**Crystals of two elements and their calculated density of states near the Fermi level and Fermi velocity**

We consider 6 crystals of two elements. Their density of states near the Fermi level and Fermi velocity were calculated at the WC level with Quantum ESPRESSO and are listed in the table. All structures used here were relaxed beforehand with r2SCAN. The column for the mean atomic mass is derived from the formula rather than from the calculations.

| crystal | DOS within 0.2 eV of the Fermi level (states/eV per atom) | mean atomic mass (u) | mean Fermi velocity (×10⁵ m/s) |
|---|---|---|---|
| InSb (I-4m2) | 0.415 | 118 | 11.8 |
| AuPt (WC type) | 0.518 | 196 | 7.2 |
| SrCd (CsCl type) | 0.717 | 100 | 5.7 |
| ScTe (NiAs type) | 0.802 | 86 | 3.4 |
| IrRu (P-3m1) | 0.884 | 147 | 5.2 |
| Pt3Rh (Cu3Au type) | 1.806 | 172 | 3.5 |

In general, the density of states near the Fermi level is lower where the Fermi velocity is higher, with some exceptions. Compared with ScTe, IrRu has a higher Fermi velocity (5.2 ×10⁵ m/s versus 3.4 ×10⁵ m/s) but a density of states near the Fermi level that is higher (0.884 states/eV per atom versus 0.802 states/eV per atom), contrary to the general tendency.